Table of elastic constant C44 and Young's modulus for crystals of space group R-3m that contain oxygen

The table lists 21 crystals of space group R-3m that contain oxygen together with their elastic constant C44 and Young's modulus, as calculated with PBEsol in VASP.

```
crystal     C44 (GPa)  Young's modulus (GPa)
NaLaO2           24.1                   91.0
GaCuO2           29.8                  164.0
Mg5Zn2O7         85.4                  252.3
GaInO2           47.5                  191.0
Cu3AuO2           5.0                   15.4
CoCuO2           38.3                  190.4
NaYO2            35.5                  139.1
Cu7AgO4           4.6                   13.7
Al3GaAg4O8       19.1                  160.7
Cu3AgO2           6.2                   30.7
Sc3Zn2GaO8       62.4                  191.0
AlInCu2O4        24.9                  131.8
SrHgO2            4.4                   40.0
Mg2ZnCdO4        65.2                  197.8
Cs2HgS2O6         9.8                   24.9
KCu3O2            4.7                   19.1
YAuO2             8.6                   79.4
Zn2Al3GaO8       83.8                  252.0
InCu3O2           4.4                   27.4
Ca2MgP2O8         7.4                   72.4
Ti2CO           152.2                  363.4
```

Where the Young's modulus is higher, the elastic constant C44 is usually higher too. SrHgO2 and Cu3AuO2 go against this. The Young's modulus of SrHgO2 is higher (40.0 GPa versus 15.4 GPa), but its elastic constant C44, 4.4 GPa, is lower than the 5.0 GPa of Cu3AuO2.

The 4 crystals that contain zinc have a mean Young's modulus of 223.3 GPa, compared with 103.2 GPa for the rest. None of the other crystals reaches the Young's modulus of Ti2CO, which is 363.4 GPa, and none goes below that of Cu7AgO4, which is 13.7 GPa. Keep in mind that these results say nothing about whether every crystal here can actually be made. Some exist only on paper.